Calculations with PBE, performed in GPAW, provide the band gaps of 10 crystals that contain scandium, which are shown in the table. The crystal structures were relaxed beforehand with a different method, LDA. The mean atomic mass is not a result of the calculations. It follows directly from the chemical formula.

| crystal | structure | mean atomic mass (u) | band gap (eV) |
|---|---|---|---|
| Lu2ScGaO6 | P-6m2 | 56.06 | 3.0 |
| ScGeSbTe4 | I-4m2 | 107.11 | 0.0 |
| KScO2 | R-3m | 29.01 | 3.7 |
| YSc2N3 | I4/mmm | 36.81 | 0.0 |
| ScAlN2 | R-3m | 24.99 | 0.7 |
| NaScO2 | R-3m | 24.99 | 4.1 |
| RbScO2 | R-3m | 40.61 | 3.4 |
| ScCoTeSe | P3m1 | 77.61 | 0.0 |
| ScTa2Fe | P4/mmm | 115.68 | 0.0 |
| Sc3InN | Pm-3m | 52.74 | 0.0 |

The series NaScO2 4.1 eV, KScO2 3.7 eV, RbScO2 3.4 eV differs only in one element, taken from successive rows of the same group, and its band gap decreases throughout. A larger band gap usually goes together with a lower mean atomic mass in this table. The comparison of Lu2ScGaO6 with YSc2N3 runs against this pattern. Although Lu2ScGaO6 has a larger band gap (3.0 eV versus 0.0 eV), its mean atomic mass of 56.06 u is higher than that of YSc2N3 (36.81 u).

Calculations of this kind do not show whether all of these crystals can be made, and some of them exist only on paper.